The lattice parameter a and density shown below were computed for 9 crystals of the CsCl type using SevenNet-l3i5 in SevenNet. Unlike the other columns, the mean atomic mass is fixed by the formula and needs no calculation.

\begin{tabular}{lrrr}
\hline
crystal & a (Å) & mean atomic mass (u) & density (g/cm³) \\
\hline
NiMo & 3.0009 & 77 & 9.503 \\
CoW & 3.0072 & 121 & 14.824 \\
RuGe & 3.0348 & 87 & 10.319 \\
InRh & 3.2436 & 109 & 10.594 \\
MnCd & 3.2863 & 84 & 7.830 \\
ScZn & 3.3497 & 55 & 4.875 \\
YRh & 3.4419 & 96 & 7.811 \\
YZn & 3.5833 & 77 & 5.569 \\
LaZn & 3.7602 & 102 & 6.381 \\
\hline
\end{tabular}

In most cases, a crystal with a larger lattice parameter a than another has a lower density. An example of an exception is provided by InRh and NiMo. The lattice parameter a is larger for InRh (3.2436 Å) than for NiMo (3.0009 Å), but the density is higher for InRh, at 10.594 g/cm³ against 9.503 g/cm³. For the 3 entries that contain zinc, the mean lattice parameter a comes to 3.5644 Å. The other entries average 3.1691 Å. Among these crystals, LaZn has the largest lattice parameter a, at 3.7602 Å, while NiMo has the smallest, at 3.0009 Å.